Calculations with r2SCAN+D3(BJ) in GPAW were carried out for 10 crystals that contain phosphorus. The table gives the resulting density and volume per atom. Unlike the other columns, the mean atomic mass is derived from the formula alone and was not calculated.

```
crystal,density (g/cm³),volume per atom (Å³),mean atomic mass (u)
MgSiP2 (P3m1),2.3,21.04,29
B4PN3 (P-6m2),2.3,10.68,15
InPS4 (I222),3.0,25.31,46
BP (wurtzite),3.0,11.55,21
Al5GaAs3P3 (Pmm2),3.4,21.45,44
LiPSe2 (Cc),3.9,20.95,49
Zn2PF (P-6m2),4.6,16.35,45
GaIn3Sb2P2 (Amm2),5.3,28.19,90
In2TlP3 (I-4m2),5.6,25.91,88
TaPI (P-6m2),8.0,23.31,113
```

In general, the mean atomic mass is higher where the density is higher, with some exceptions. The tendency does not hold for Al5GaAs3P3 and InPS4: with 3.4 g/cm³ the density of Al5GaAs3P3 is higher than the 3.0 g/cm³ of InPS4, while the mean atomic mass of Al5GaAs3P3, 44 u, is lower than that of InPS4, 46 u. Density is the mean atomic mass divided by the volume per atom. The volume per atom of InPS4 is 25.31 Å³, against 21.45 Å³ for Al5GaAs3P3, and this difference outweighs the greater atomic mass of InPS4.